This table brings together the density of states near the Fermi level, change in volume per atom and distance to the site's neighbours of 10 point defects in crystals that contain niobium. The numbers come from calculations with r2SCAN in VASP.

| crystal | crystal structure | defect | DOS within 0.4 eV of the Fermi level (states/eV per atom) | change in volume (%) | mean distance to neighbours (Å) |
|---|---|---|---|---|---|
| Nb | bcc | V-doped, cell of 32 atoms | 1.392 | -0.8 | 2.8087 |
| Nb3Sb | Pm-3n | Zr-doped, cell of 32 atoms | 0.756 | 0.8 | 3.0944 |
| Nb5Si3 | P6_3/mcm | 5% Hf | 0.681 | 0.6 | 2.6895 |
| NbWMo | P3m1 | 11.1% Ag | 0.603 | 0.4 | 2.8114 |
| NbCrN | P4/nmm | 25% Bi | 0.469 | 7.1 | 2.3714 |
| Ti2NbCN2 | Imm2 | 10% P | 0.382 | 3.9 | 2.3552 |
| TaNbC2 | P4/mmm | 25% Ti | 0.329 | -1.0 | 2.2203 |
| Zr4NbN5 | C2/m | 20% O | 0.319 | 0.5 | 2.3766 |
| TiTaNb4N6 | P3m1 | 5.56% C | 0.296 | 0.4 | 2.1962 |
| NbN | WC type | Pd-doped, cell of 36 atoms | 0.163 | 0.2 | 2.3887 |

There is a general tendency for a higher density of states near the Fermi level to come with a larger distance to the site's neighbours, with some exceptions. An exception to this trend shows up with Pd-doped NbN and Ti2NbCN2 with 10% P. Although Pd-doped NbN has the larger distance to the site's neighbours of the two (2.3887 Å against 2.3552 Å), its density of states near the Fermi level is lower, at 0.163 states/eV per atom against 0.382 states/eV per atom.